# Crystals that contain magnesium: formation energy, band gap and mean nearest-neighbour distance

The table below lists formation energy, band gap and mean nearest-neighbour distance for 8 crystals that contain magnesium, all calculated with PBE in GPAW 26.7.0. With PBE, calculated band gaps usually come out smaller than measured values. Such calculations leave open whether every crystal here can be made. Several are known only on paper.

| crystal | formation energy (eV/atom) | band gap (eV) | mean nearest-neighbour distance (Å) |
|---|---|---|---|
| LiMg2In2Ir3 (P-4m2) | -0.304 | 0.00 | 2.7530 |
| MgHf11Si8 (P4/m) | -0.741 | 0.00 | 2.6244 |
| YMg (CsCl type) | -0.110 | 0.00 | 3.2898 |
| Li4Mg2GaAu (R3m) | -0.342 | 0.00 | 2.8000 |
| Mg3Te2Se (P-6m2) | -0.859 | 0.53 | 2.9013 |
| MgZnCd8Se10 (Pm) | -0.690 | 0.66 | 2.6274 |
| Y2MgSe4 (spinel) | -1.727 | 1.33 | 2.6907 |
| MgZnO2 (P-4m2) | -2.010 | 1.90 | 1.9919 |

A larger band gap goes, on the whole, with a lower formation energy. Compared with MgHf11Si8, MgZnCd8Se10 has a larger band gap, 0.66 eV against 0.00 eV. Even so, its formation energy of -0.690 eV/atom is higher than that of MgHf11Si8, -0.741 eV/atom.